# Change in volume per atom and distance to the site's neighbours for point defects in crystals that contain silicon

The following table contains calculated change in volume per atom and distance to the site's neighbours for 10 point defects in crystals that contain silicon. All calculations used PET-OMat-S and were run in UPET.

```
crystal    crystal structure                                              defect  change in volume (%)  mean distance to neighbours (Å)
CoNiSi4                 R-3m                                              25% Ge                   4.7                           2.3854
CoSi               CsCl type                                            12.5% Pt                   4.6                           2.5364
Si                   diamond                          Sb-doped, cell of 32 atoms                   1.7                           2.5839
Si7Sn                  P-4m2                          Al-doped, cell of 32 atoms                   1.0                           2.4459
SiGe2                   P3m1  6.25% As, +4.5% biaxial strain in the (0001) plane                   0.1                           2.5469
ZrTiSi2               Pmn2_1                                            12.5% Ta                   0.0                           2.6759
NbSiC2                P6_3mc                                            8.33% Ta                   0.0                           2.0928
Pt5SiSb               P4/mmm                                              10% Ir                  -0.6                           2.4850
SiSn2Pb                 Pmm2                                              25% In                  -0.7                           2.8982
Si2Ge2SnC               P3m1     12.5% B, −2% biaxial strain in the (0001) plane                  -1.3                           1.6147
```

We find no consistent trend linking the distance to the site's neighbours to the change in volume per atom among the entries listed.